### Point defects in crystals that contain oxygen: maximum shift of a host atom, defect formation energy, gap between filled and empty levels and outward shift of the neighbours

For 12 point defects in crystals that contain oxygen, the table gives the maximum shift of a host atom, defect formation energy, gap between filled and empty levels and outward shift of the neighbours as PBEsol calculations in VASP 6.6.1 yield them.

```
crystal    crystal structure                                                                defect  max. shift of a host atom (Å)  defect formation energy (eV)  gap between filled and empty levels (eV)  mean outward shift of neighbours (Å)
Ba2ZrHfO6              Fm-3m                                   Zr-on-Hf antisite, cell of 40 atoms                           0.01                           0.5                                      3.24                                 0.012
Mg2ZnO3                 P2/m                     Zn-on-Mg antisite (site 3 of 3), cell of 48 atoms                           0.03                           2.9                                      2.25                                 0.027
MgPbO2                P4/nmm                                   Mg-on-Pb antisite, cell of 32 atoms                           0.10                          -2.2                                      2.03                                -0.011
Mg2ZnCdO4               R-3m                                   Mg-on-Cd antisite, cell of 32 atoms                           0.12                          -3.3                                      1.99                                -0.119
RbKSn2O3                R-3m  Rb vacancy, +1% biaxial strain in the (0001) plane, cell of 27 atoms                           0.13                           2.6                                      0.00                                 0.134
NbPO5                 P4/nmm                                          Nb vacancy, cell of 27 atoms                           0.19                          18.6                                      0.00                                 0.037
Zn3CdO4                 P3m1                     Cd-on-Zn antisite (site 2 of 3), cell of 32 atoms                           0.20                           1.1                                      0.04                                 0.170
AlIn3O6                   R3                                          Al vacancy, cell of 39 atoms                           0.24                          12.7                                      0.00                                 0.208
MgZn3O4                 Amm2                   O vacancy (next to 1 Mg and 3 Zn), cell of 31 atoms                           0.27                           4.3                                      1.46                                -0.148
Na2SeO3                 P321                            Na vacancy (site 1 of 3), cell of 35 atoms                           0.48                           3.8                                      0.00                                 0.424
AlGaO3                   R3m                            Ga vacancy (6-fold site), cell of 39 atoms                           0.59                           8.9                                      0.00                                 0.206
Si3GeO8                   C2                            Si vacancy (site 2 of 2), cell of 23 atoms                           0.91                          15.4                                      1.09                                -0.242
```

The Na vacancy in Na2SeO3 has the largest outward shift of the neighbours in the table, 0.424 Å, and the Si vacancy in Si3GeO8 the smallest, -0.242 Å. On the whole, the outward shift of the neighbours falls as the gap between filled and empty levels rises: where the gap between filled and empty levels is larger, the outward shift of the neighbours is mostly smaller. Compare the Zr-on-Hf antisite in Ba2ZrHfO6 with the Si vacancy in Si3GeO8: the gap between filled and empty levels of the Zr-on-Hf antisite in Ba2ZrHfO6, 3.24 eV, exceeds that of the Si vacancy in Si3GeO8, 1.09 eV, yet the outward shift of the neighbours of the Zr-on-Hf antisite in Ba2ZrHfO6, 0.012 Å, is larger than the -0.242 Å of the Si vacancy in Si3GeO8. Of the crystals in the table, 4 contain magnesium. Their mean outward shift of the neighbours is -0.063 Å, against 0.119 Å for the remainder.